# Crystals of two elements and their calculated degree of spin polarisation near the Fermi level, net spin moment per atom, density of states near the Fermi level and Fermi velocity

Using VASP 6.6.1 at the r2SCAN level, the degree of spin polarisation near the Fermi level, net spin moment per atom, density of states near the Fermi level and Fermi velocity were computed for 10 crystals of two elements, and the table below reports them. Before these calculations, the crystal structures had been relaxed with a different method, PBEsol.

```
crystal	structure	degree of spin polarisation (%)	net moment per atom (μB)	DOS within 0.2 eV of the Fermi level (states/eV per atom)	mean Fermi velocity (×10⁵ m/s)
MnPd3	Cu3Au type	29.9	1.221	0.8	4.2
Co3Ag	P-6m2	68.1	1.333	0.8	3.3
CoAg3	Cmmm	45.7	0.465	0.5	6.7
CoCu	NiAs type	46.5	0.887	0.5	5.3
MnP	NiAs type	39.4	1.143	0.5	3.6
MnS	rock salt	22.2	2.342	0.3	6.1
DyAs	rock salt	97.1	2.486	3.4	0.5
NdPt3	Cu3Au type	76.8	0.717	2.0	1.3
Co3Pt	Cu3Au type	71.8	1.554	0.7	4.0
MnFe	P4/nmm	46.4	1.728	0.9	2.5
```

Looking at the degree of spin polarisation near the Fermi level column, DyAs stands at the top with 97.1 %, whereas MnS, at 22.2 %, has the lowest degree of spin polarisation near the Fermi level of the table. As a broad tendency, the crystals with a higher degree of spin polarisation near the Fermi level are also the ones with a higher density of states near the Fermi level, though not in every case.

One exception is CoCu compared with MnPd3. Although the degree of spin polarisation near the Fermi level of CoCu is higher, at 46.5 % against 29.9 %, its density of states near the Fermi level of 0.5 states/eV per atom is lower than the 0.8 states/eV per atom of MnPd3. The 4 crystals that contain manganese have a mean degree of spin polarisation near the Fermi level of 34.5 %, while the remaining crystals average 67.7 %.